# Computed substitution energy and distance to the site's neighbours for point defects in crystals that contain zirconium

We calculated the substitution energy and distance to the site's neighbours of 19 point defects in crystals that contain zirconium with PBE as implemented in Quantum ESPRESSO, and the table that follows reports the values obtained.

| crystal | crystal structure | defect | substitution energy (eV) | mean distance to neighbours (Å) |
|---|---|---|---|---|
| Zr4CN3 | Cmmm | O-doped, cell of 32 atoms | −1.75 | 2.38 |
| Zr3Ge3N8 | R3 | O-doped, cell of 28 atoms | −1.57 | 2.08 |
| Zr2HfTiN4 | R3m | O-doped, cell of 32 atoms | −1.46 | 2.32 |
| Zr2Au | I4/mmm | Pt-doped, cell of 27 atoms | −0.82 | 3.09 |
| Zr4H7O | P-43m | Sc-doped, cell of 24 atoms | −0.66 | 2.10 |
| ZrGeTe | P4/nmm | Se-doped, cell of 24 atoms | −0.65 | 3.23 |
| ZrTiC2 | R-3m | Hf-doped, cell of 28 atoms | −0.18 | 2.30 |
| ZrN | I4/mmm | Hf-doped, −0.75% biaxial strain in the (001) plane, cell of 32 atoms | 0.01 | 2.25 |
| ZrW2 | cubic Laves | Nb-doped, cell of 24 atoms | 0.29 | 2.73 |
| ZrSnTe | P4/nmm | Hf-doped, cell of 24 atoms | 0.49 | 3.08 |
| ZrAl | WC type | V-doped, cell of 36 atoms | 0.57 | 2.95 |
| ZrHfTi2Si8 | Cm | Ta-doped, cell of 24 atoms | 0.86 | 2.71 |
| ZrMo2 | cubic Laves | W-doped, cell of 24 atoms | 1.62 | 3.15 |
| ZrNi | Cmcm | W-doped, cell of 24 atoms | 1.72 | 2.60 |
| ZrHfO4 | P-4m2 | Sc-doped, cell of 24 atoms | 2.55 | 2.09 |
| Zr3O | R-3c | C-doped, cell of 32 atoms | 3.77 | 2.27 |
| ZrCd2O4 | spinel | N-doped, cell of 28 atoms | 4.94 | 2.10 |
| ZrO2 | P2_1/c | Cl-doped, cell of 24 atoms | 5.13 | 2.59 |
| Sr2ZrTiO6 | I4/m | Ni-doped, cell of 40 atoms | 7.92 | 1.93 |

In the present set, the distance to the site's neighbours varies without any clear dependence on the substitution energy. Splitting the table into the 6 crystals that contain oxygen and the rest, we obtain mean distance to the site's neighbours values of 2.18 Å and 2.68 Å, respectively. Of all the crystals listed, Se-doped ZrGeTe shows the largest distance to the site's neighbours (3.23 Å) and Ni-doped Sr2ZrTiO6 the smallest (1.93 Å).

The defects are neutral, and their energies refer to atoms exchanged with the pure elements.